### Point defects in crystals that contain tellurium: computed maximum shift of a host atom and outward shift of the neighbours

The table lists maximum shift of a host atom and outward shift of the neighbours for 10 point defects in crystals that contain tellurium, calculated at the r2SCAN level with the unnamed code.

\begin{tabular}{lrrrr}
\hline
crystal & crystal structure & defect & max. shift of a host atom (Å) & mean outward shift of neighbours (Å) \\
\hline
HgCdTe2 & P3m1 & Cd vacancy, cell of 35 atoms & 0.28 & -0.247 \\
HfSnTe4 & Imma & Hf vacancy, cell of 23 atoms & 1.74 & -0.119 \\
Pb7TeSeS5 & R3m & S vacancy (site 3 of 5), cell of 41 atoms & 0.18 & -0.088 \\
Ag3BiTe4 & C2/m & Ag-on-Te antisite (next to 5 Ag and 1 Bi), cell of 24 atoms & 0.26 & -0.072 \\
In2SnTe & I-42d & In-on-Sn antisite, cell of 32 atoms & 0.04 & -0.009 \\
TaTeS & F-43m & Ta vacancy, cell of 23 atoms & 0.55 & 0.013 \\
Mg2Cd2Te3Se & Pmmm & Cd-on-Mg antisite, cell of 32 atoms & 0.07 & 0.039 \\
HgZnTe2 & P6\_3mc & Hg-on-Zn antisite, cell of 32 atoms & 0.17 & 0.135 \\
Na2Cu2TeO6 & C2/m & Te-on-Cu antisite, cell of 33 atoms & 0.52 & 0.150 \\
Zr2TiTe6 & – & Zr-on-Te antisite (next to 2 Ti and 1 Zr), sheet, cell of 27 atoms & 0.42 & 0.263 \\
\hline
\end{tabular}

The table gives no sign of a systematic relation between maximum shift of a host atom and outward shift of the neighbours. The Zr-on-Te antisite in Zr2TiTe6 has the largest outward shift of the neighbours in the table (0.263 Å), and the Cd vacancy in HgCdTe2 has the smallest outward shift of the neighbours (−0.247 Å).